This table contains calculated minimum direct gaps for 8 crystals that contain platinum. Method: HSE03. Code: VASP 6.6.1. Structures: relaxed with PBEsol prior to these calculations. Mean atomic masses are derived from the formulas, not from the calculations.

| crystal | minimum direct gap (eV) | mean atomic mass (u) |
|---|---|---|
| Cs2PtCl6 (Fm-3m) | 3.160 | 75 |
| TiPtGe (half-Heusler) | 2.395 | 105 |
| Ti2Pt2SiGe (R3m) | 1.855 | 98 |
| PtAs2 (Pa-3) | 1.346 | 115 |
| PdPtSe4 (P2_1/c) | 1.193 | 103 |
| PtSe (P4_2/m) | 0.973 | 137 |
| CsRbPtI6 (F-43m) | 0.962 | 131 |
| LuPtSb (half-Heusler) | 0.430 | 164 |

Of the crystals listed, Cs2PtCl6 has the largest minimum direct gap (3.160 eV) and LuPtSb the smallest (0.430 eV). The table shows a broad inverse relation between mean atomic mass and minimum direct gap: a higher mean atomic mass usually accompanies a smaller minimum direct gap. An exception is TiPtGe: its mean atomic mass is higher than that of Ti2Pt2SiGe (105 u against 98 u), yet its minimum direct gap is larger (2.395 eV against 1.855 eV).